### Calculated formation energy and band gap of crystals of space group Imm2 that contain sulfur

Listed here are 8 crystals of space group Imm2 that contain sulfur together with their formation energy and band gap. The calculations used rev-vdW-DF2 as implemented in Quantum ESPRESSO.

```
crystal    formation energy (eV/atom)  band gap (eV)
TaWMo2S8                        -1.05            0.0
ReMo3S8                         -0.89            0.0
VReW2S8                         -0.96            0.6
WMo3Se2S6                       -0.92            0.8
WMo3Te2S6                       -0.79            0.3
Pb4SeS3                         -0.60            0.9
ZrMo3S8                         -1.08            0.0
NbW3S8                          -1.02            0.0
```

At the top of the range in formation energy stands Pb4SeS3 with -0.60 eV/atom. At the bottom stands ZrMo3S8 with -1.08 eV/atom. As a rule, the entries with a higher formation energy are also those with a larger band gap. ReMo3S8 and VReW2S8 go against this: ReMo3S8 has the higher formation energy of the two (-0.89 eV/atom against -0.96 eV/atom), yet its band gap is smaller, 0.0 eV against 0.6 eV.